# Computed degree of spin polarisation near the Fermi level, formation energy and net spin moment per atom for crystals that contain gold

This table covers 6 crystals that contain gold. For each it gives degree of spin polarisation near the Fermi level, formation energy and net spin moment per atom, as calculated with PBE using CP2K 2026.2. Some of these crystals exist only on paper. Calculations of this kind do not show which ones can be made.

| crystal | degree of spin polarisation (%) | formation energy (eV/atom) | net moment per atom (μB) |
|---|---|---|---|
| ScMnAu2O4 (P-3m1) | 99.91 | -1.6480 | 0.5 |
| Mn2NiAuSb2 (R3m) | 74.04 | -0.1455 | 1.5 |
| Ni3Au (Cu3Au type) | 78.56 | 0.0763 | 0.4 |
| Mn2NiAuBi2 (R3m) | 63.15 | -0.0003 | 1.5 |
| Cs2MnAuCl6 (P-3m1) | 84.58 | -1.3066 | 0.4 |
| K2MnAuCl6 (P-3m1) | 77.19 | -1.2419 | 0.4 |

Most pairs of crystals follow one pattern. The one with the higher degree of spin polarisation near the Fermi level has the lower formation energy. An exception is Ni3Au. It has a higher degree of spin polarisation near the Fermi level than Mn2NiAuSb2 (78.56 % and 74.04 %), yet a higher formation energy (0.0763 eV/atom and -0.1455 eV/atom). The formation energy ranges from -1.6480 eV/atom for ScMnAu2O4 to 0.0763 eV/atom for Ni3Au.